Surface energy and density of states near the Fermi level of films with (11-20) faces that contain silver: calculated values

The following table presents the surface energy and density of states near the Fermi level of 10 films with (11-20) faces that contain silver, as calculated with PBEsol using GPAW 26.7.0.

| crystal | crystal structure | film | surface energy (J/m²) | DOS within 0.2 eV of the Fermi level (states/eV per atom) |
|---|---|---|---|---|
| Al3CuAg(11-20) | P3m1 | 6.3 Å | 0.995 | 0.3 |
| Ag6Au(11-20) | R-3 | 3.8 Å | 1.157 | 0.3 |
| AlAg(11-20) | WC type | 7.3 Å | 1.029 | 0.3 |
| AgAu(11-20) | R-3m | 8.6 Å | 1.224 | 0.3 |
| AgAu2Sn(11-20) | P-6m2 | 6.3 Å | 0.756 | 0.4 |
| Li4AlCu2Ag(11-20) | R-3m | 8.5 Å | 0.606 | 0.4 |
| InAgSeS(11-20) | R3m | 5.8 Å | 0.670 | 0.5 |
| Sr2AgPtAs2(11-20) | P-6m2 | 8.7 Å | 0.955 | 0.6 |
| AgRu(11-20) | WC type | 6.7 Å | 1.619 | 1.0 |
| CoAg(11-20) | R-3m | 6.7 Å | 1.426 | 1.1 |

Among the crystals in the table, 3 contain gold. Their mean density of states near the Fermi level is 0.3 states/eV per atom, compared with 0.6 states/eV per atom for the remainder. No evident connection between the surface energy and the density of states near the Fermi level can be discerned in these data.